Below are effective hole mass and band gap of 7 single layers. All values were calculated with PBEsol in VASP.

| crystal | hole mass (mₑ) | band gap (eV) |
|---|---|---|
| ZrHf4Se10 | 0.16 | 0.4 |
| AgBiSb2Se6 | 0.18 | 0.5 |
| Sn2Se3S | 0.38 | 0.8 |
| B6Se2C3S | 0.33 | 0.8 |
| Ga3H2N3 | 1.42 | 1.0 |
| Pb8Te3SeS4 | 0.27 | 1.1 |
| Ge5SnSe3O3 | 0.73 | 1.5 |

The band gap is largest for Ge5SnSe3O3, at 1.5 eV, and smallest for ZrHf4Se10, at 0.4 eV. Crystals with a larger effective hole mass mostly have a larger band gap as well. Sn2Se3S does not fit this trend. Its effective hole mass is larger than that of Pb8Te3SeS4 (0.38 mₑ against 0.27 mₑ), yet its band gap is smaller (0.8 eV against 1.1 eV).